A table of density and volume per atom for crystals of two elements

We calculated the density and volume per atom of 18 crystals of two elements using PBE as implemented in VASP. The table below collects the values. No calculation was needed for the mean atomic mass, which followed from each formula.

```
crystal	structure	mean atomic mass (u)	density (g/cm³)	volume per atom (Å³)
YPt	rock salt	141.99	9.8	24.0
In2W	I4/mmm	137.83	11.4	20.1
PtGe	Pm-3m	133.86	11.0	20.2
Os2O	P6_3/mmc	132.15	18.1	12.1
Ru2Sb	I4/mmm	107.97	10.7	16.7
Sn3C	Im-3m	92.04	6.7	22.9
PdGe5	P-6m2	78.26	7.0	18.5
Sc3I2	P-3m1	77.73	5.0	25.9
CdCl	zinc blende	73.93	3.5	35.5
Si2Sn	R-3m	58.29	4.9	19.6
AuB3	R32	57.35	9.4	10.1
Fe3Co	P6/mmm	56.62	8.0	11.8
ZnS3	Pm	40.39	2.5	27.2
MgS	P4_2/mnm	28.18	1.9	24.1
Mg7O	I-43m	23.27	1.7	23.3
Be2S3	P1	22.84	2.4	16.0
Al3H	Cu3Au type	20.49	2.3	14.8
Al3H	P6_3/mmc	20.49	2.3	14.7
```

The density and the mean atomic mass tended to go up together in this table. Not every pair followed this tendency. Os2O had the higher density (18.1 g/cm³ against 9.8 g/cm³ for YPt), yet its mean atomic mass was lower: 132.15 u against 141.99 u.

The lower density of YPt came entirely from how much room its atoms took up: 24.0 Å³ per atom, while Os2O needed only 12.1 Å³. That outweighed the heavier atoms of YPt, because density is mean atomic mass divided by volume per atom. The 3 crystals that contain sulfur had a mean density of 2.3 g/cm³, the rest one of 7.5 g/cm³.

Because PBE usually overestimates volumes slightly, the densities it gives are usually a little low.